### Current results on electron affinity, minimum direct gap and effective hole mass for single layers

In this round I calculated electron affinity, minimum direct gap and effective hole mass for 6 single layers using SIESTA 5.4.2 with LDA, and I list the values here. All structures were relaxed beforehand with rev-vdW-DF2, and I kept them fixed for the calculations reported here.

| crystal | electron affinity (eV) | minimum direct gap (eV) | hole mass (mₑ) |
|---|---|---|---|
| GeSiO3 | 1.7 | 4.73 | 1.49 |
| ZrSnF6 | 2.2 | 4.93 | 3.53 |
| PbC2O4 | 3.1 | 2.91 | 2.20 |
| WMoTe4 | 4.0 | 1.11 | 0.55 |
| MoTe2 | 4.1 | 1.12 | 0.70 |
| MoSe2 | 4.2 | 1.53 | 0.69 |

MoSe2 comes out with the largest electron affinity in the table, 4.2 eV, while the smallest electron affinity, 1.7 eV, belongs to GeSiO3. Broadly, a crystal with a larger electron affinity has a smaller minimum direct gap in these results. The trend does not hold for MoSe2 and WMoTe4. Although the electron affinity of MoSe2 is larger (4.2 eV compared with 4.0 eV), its minimum direct gap of 1.53 eV is larger than the 1.11 eV of WMoTe4. Among the crystals that contain molybdenum, 3 in all, the electron affinity averages 4.1 eV, against 2.3 eV for the others.